### A table of formation energy, mean nearest-neighbour distance and density for crystals of space group P6_3/mmc that contain manganese

We calculated the formation energy, mean nearest-neighbour distance and density for 13 crystals of space group P6_3/mmc that contain manganese and collected the results in the table below. The method was PBEsol, and the program was VASP 6.6.1. The mean atomic mass in the table was not a result of the calculations. It followed directly from the chemical formula.

\begin{tabular}{lrrrr}
\hline
crystal & formation energy (eV/atom) & mean nearest-neighbour distance (Å) & density (g/cm³) & mean atomic mass (u) \\
\hline
ScMnO3 & -2.658 & 1.9503 & 4.50 & 30 \\
MnBe2 & -0.264 & 2.1438 & 4.95 & 24 \\
MnBeN2 & -0.480 & 1.9048 & 5.43 & 23 \\
BaMnO3 & -2.348 & 2.0890 & 5.91 & 48 \\
ScMn2 & -0.179 & 2.5268 & 6.42 & 52 \\
Ba2Mn2Bi2O & -0.820 & 2.5543 & 6.99 & 117 \\
TiMn2 & -0.330 & 2.4405 & 7.18 & 53 \\
MnFeGe & -0.072 & 2.4131 & 8.35 & 61 \\
MnNiGe & -0.265 & 2.4041 & 8.60 & 62 \\
MnCoGe & -0.233 & 2.3853 & 8.80 & 62 \\
Mn2Mo & -0.123 & 2.4289 & 9.53 & 69 \\
MnOsSn & 0.379 & 2.6428 & 12.61 & 121 \\
Mn2W & -0.149 & 2.4303 & 13.54 & 98 \\
\hline
\end{tabular}

When we sorted the crystals by density, the mean atomic mass mostly rose along with it: where the density was higher, the mean atomic mass was usually higher too. The trend breaks for MnCoGe and Ba2Mn2Bi2O. Although the density of MnCoGe is higher (8.80 g/cm³, compared with 6.99 g/cm³ for Ba2Mn2Bi2O), the mean atomic mass of MnCoGe is lower (62 u, compared with 117 u).

Each atom in Ba2Mn2Bi2O took up 27.8 Å³, while each atom in MnCoGe took up 11.7 Å³. This difference in volume was why Ba2Mn2Bi2O was the less dense crystal, even with its heavier atoms, because density is the mean atomic mass over the volume per atom. The tendency did not hold for MnBeN2 and ScMnO3 either. Although MnBeN2 had a higher density (5.43 g/cm³, compared with 4.50 g/cm³ for ScMnO3), its mean atomic mass (23 u) was lower than that of ScMnO3 (30 u). Although the atoms of ScMnO3 were heavier, it was the less dense of the two. The reason was that they took up more room: 10.9 Å³ per atom against 7.0 Å³ for MnBeN2. Density is the mean atomic mass divided by the volume per atom, so the larger volume more than made up for the extra mass. Of all the crystals, Mn2W had the highest density (13.54 g/cm³), while ScMnO3 had the lowest (4.50 g/cm³).